Below are 6 crystals that contain iron with their degree of spin polarisation near the Fermi level and density of states near the Fermi level. The values come from LAK calculations run in VASP. Relaxation of the structures was done earlier, using PBE.

| crystal | structure | degree of spin polarisation (%) | DOS within 0.2 eV of the Fermi level (states/eV per atom) |
|---|---|---|---|
| LaFeSO2 | P4/mmm | 21 | 0.259 |
| MnFe4 | I4/mmm | 55 | 0.626 |
| MnFeAs2O6 | Cm | 35 | 0.212 |
| FeCl2 | rutile | 100 | 1.192 |
| FeRu | Cmmm | 19 | 0.567 |
| FeSi | P6_3/mmc | 40 | 0.603 |

The density of states near the Fermi level mostly follows the degree of spin polarisation near the Fermi level. A higher degree of spin polarisation near the Fermi level usually comes with a higher density of states near the Fermi level. Not every crystal fits. MnFeAs2O6 has the higher degree of spin polarisation near the Fermi level (35 %, against 19 % for FeRu) but the lower density of states near the Fermi level (0.212 states/eV per atom, against 0.567 states/eV per atom).